For 9 crystals of space group Amm2 that contain oxygen, the volume per atom and band gap come from calculations with PW91 in SIESTA. The table collects them.

| crystal | volume per atom (Å³) | band gap (eV) |
|---|---|---|
| KLaTi2O6 | 12.25 | 2.0 |
| MgZn3O4 | 12.86 | 1.4 |
| NaNbO3 | 12.74 | 1.9 |
| HfTiPb2O6 | 13.78 | 2.4 |
| YTaPb2O6 | 16.02 | 2.7 |
| BaTiO3 | 13.37 | 2.2 |
| Ti2Pb2SO5 | 15.86 | 1.7 |
| Ca2Ti2SO5 | 14.33 | 1.9 |
| LiNbO3 | 12.68 | 2.3 |

The band gap ranges from 1.4 eV for MgZn3O4 to 2.7 eV for YTaPb2O6. The volume per atom does not follow the band gap in any clear way here.

With PW91, volumes tend to be slightly too large. This makes the densities slightly too low.